### Films that contain ruthenium: mean nearest-neighbour distance and work function

The table lists mean nearest-neighbour distance and work function for 12 films that contain ruthenium, calculated with r2SCAN in VASP.

```
crystal           crystal structure                     film  mean nearest-neighbour distance (Å)  work function (eV)
Al3Cu3Ru4(100)                 C2/m                   21.8 Å                                2.507                 4.0
RuMo(100)                        C2                    7.0 Å                                2.514                 4.3
Al4RuMo(100)                   Cmmm                    6.8 Å                                2.599                 4.4
TiRu(110)                 CsCl type                    6.5 Å                                2.611                 4.6
Ru2P(111)              antifluorite                   15.8 Å                                2.375                 4.7
Ru2SiGe(001)                   P2_1                    4.8 Å                                2.430                 4.7
NiRuMo(001)                    C2/m                   12.0 Å                                2.518                 4.8
Al2Ru(010)                     Fddd                   10.0 Å                                2.554                 4.8
Al6NiPt2Ru3(010)               Cmmm                   12.8 Å                                2.532                 4.9
Ta2Al3Ru5(110)                    –  11 Å, Ta at the surface                                2.587                 4.9
RuAs(001)                      Pnma                    9.5 Å                                2.446                 5.0
NiRuSi(10-10)                 P-62m                    5.8 Å                                2.382                 5.0
```

Sorting the crystals by mean nearest-neighbour distance leaves the work functions without a clear trend. For the 3 crystals that contain nickel, the mean work function is 4.9 eV. For all other crystals it is 4.6 eV.